The table lists 10 crystals that contain molybdenum with their elastic constant C12, elastic constant C13, effective hole mass and Young's modulus. All values were calculated with r2SCAN+rVV10 in the unnamed code.

| crystal | structure | C12 (GPa) | C13 (GPa) | hole mass (mₑ) | Young's modulus (GPa) |
|---|---|---|---|---|---|
| W3MoO8 | P-6m2 | 192.63 | 13.4 | 0.5 | 169.25 |
| W3MoS8 | P-6m2 | 59.79 | 10.1 | 0.7 | 102.71 |
| WMoS4 | P-6m2 | 60.21 | 10.1 | 0.7 | 100.63 |
| WMo3S8 | P-6m2 | 60.59 | 10.2 | 0.8 | 98.73 |
| WMoSe2S2 | P-6m2 | 52.00 | 10.5 | 0.8 | 94.31 |
| W3MoSe8 | P-6m2 | 43.35 | 10.9 | 0.9 | 89.65 |
| MoSeS | R3m | 53.57 | 14.0 | 0.8 | 88.59 |
| Mo2TeSeS2 | R3m | 47.82 | 14.8 | 1.0 | 85.48 |
| MoTeS | R3m | 43.34 | 16.4 | 0.9 | 81.85 |
| MoTe2 | P6_3/mmc | 32.77 | 11.4 | 1.3 | 71.06 |

As a tendency, the effective hole mass is smaller in crystals whose Young's modulus is higher. Compare W3MoSe8 with MoSeS. The Young's modulus is 89.65 GPa for W3MoSe8 and 88.59 GPa for MoSeS. The effective hole mass is 0.9 mₑ for W3MoSe8 and 0.8 mₑ for MoSeS, so it is larger for the crystal with the higher Young's modulus.